## Calculated band gap, volume per atom and effective hole mass, crystals that contain aluminium

This entry records the band gap, volume per atom and effective hole mass of 9 crystals that contain aluminium. The values came from PW91 calculations run in SIESTA.

| crystal | structure | band gap (eV) | volume per atom (Å³) | hole mass (mₑ) |
|---|---|---|---|---|
| Al4In2As5P | Cm | 1.109 | 25.1 | 0.2 |
| Al2In2AsP3 | Cm | 1.020 | 24.6 | 0.2 |
| Al4Ga2As5P | Cm | 1.104 | 23.4 | 0.2 |
| Al2Ga2AsP3 | Cm | 1.389 | 21.9 | 0.2 |
| Sr6AlGaN6 | P-6 | 0.552 | 19.6 | 1.5 |
| Al2In3BN6 | P31m | 0.804 | 12.4 | 0.4 |
| AlGaIn2O6 | P-6m2 | 1.451 | 11.8 | 1.8 |
| GaAl3N4 | P3m1 | 3.235 | 11.0 | 0.7 |
| ScAlO3 | R3c | 4.694 | 10.0 | 1.1 |

The table showed a tendency for the volume per atom to be smaller in crystals whose effective hole mass was larger. Against this tendency, the volume per atom of Sr6AlGaN6 (19.6 Å³) was larger than that of GaAl3N4 (11.0 Å³), even though Sr6AlGaN6 had the larger effective hole mass (1.5 mₑ against 0.7 mₑ). The 4 crystals that contain phosphorus had a mean volume per atom of 23.8 Å³. The others had a mean of 13.0 Å³.